Calculations with PBEsol in VASP 6.6.1 gave the band gap, c-axis lattice thermal conductivity at 300 K and minimum optical phonon frequency shown here. The table contains 12 crystals of space group I-42m. The mean atomic mass is not a result of the calculations. It follows from the formula.

| crystal | band gap (eV) | c-axis lattice thermal conductivity at 300 K (W/(m K)) | min. optical phonon at Γ (cm⁻¹) | mean atomic mass (u) |
|---|---|---|---|---|
| Al2GaInP4 | 1.5 | 22.52 | 95.2 | 45.30 |
| Al2GaInN4 | 1.9 | 60.07 | 173.3 | 36.82 |
| AlGa2InAs4 | 0.5 | 16.90 | 65.0 | 72.62 |
| MgZn3S4 | 2.3 | 19.96 | 91.4 | 43.59 |
| AlGa2InP4 | 1.4 | 34.62 | 86.5 | 50.64 |
| TlCd2AgSe4 | 0.0 | 2.77 | 32.8 | 106.62 |
| CaLi2GeO4 | 4.2 | 4.96 | 182.7 | 23.82 |
| InAgHg2Te4 | 0.0 | 1.50 | 25.6 | 141.78 |
| B4Sb3As | 0.7 | 147.71 | 135.9 | 60.43 |
| Al4SbAs3 | 1.0 | 33.95 | 81.2 | 56.81 |
| Al4Sb2AsP | 0.6 | 23.52 | 80.1 | 57.17 |
| CaLi2SiO4 | 5.3 | 5.39 | 189.2 | 18.25 |

Among these crystals, the minimum optical phonon frequency is highest for CaLi2SiO4 (189.2 cm⁻¹). It is lowest for InAgHg2Te4 (25.6 cm⁻¹). The band gap mostly rises with the minimum optical phonon frequency. Crystals with a higher minimum optical phonon frequency usually show a larger band gap. B4Sb3As and MgZn3S4 form an exception. The minimum optical phonon frequency of B4Sb3As is 135.9 cm⁻¹, against 91.4 cm⁻¹ for MgZn3S4. The band gap of B4Sb3As is 0.7 eV, which is smaller than the 2.3 eV of MgZn3S4. Whether all of these crystals can be produced is not settled by these calculations. Some are known only as computed structures.